The following table gives minimum direct gap and elastic constant C12 for 10 crystals of two elements, as calculated by GPAW 26.7.0 at the WC level.

| crystal | structure | minimum direct gap (eV) | C12 (GPa) |
|---|---|---|---|
| MgTe | zinc blende | 2.35 | 31.88 |
| CdTe | wurtzite | 0.69 | 34.64 |
| BeTe | wurtzite | 2.75 | 36.00 |
| ZnTe | zinc blende | 1.24 | 40.65 |
| WO3 | ReO3 type | 1.60 | 46.05 |
| AlAs | wurtzite | 1.70 | 50.88 |
| SiGe | zinc blende | 1.54 | 53.72 |
| GaP | wurtzite | 1.25 | 57.90 |
| BP | wurtzite | 2.72 | 63.83 |
| GaN | rock salt | 2.52 | 168.09 |

Of all entries, BeTe has the largest minimum direct gap, at 2.75 eV, and CdTe the smallest, at 0.69 eV. The values of elastic constant C12 give no clear indication of minimum direct gap here.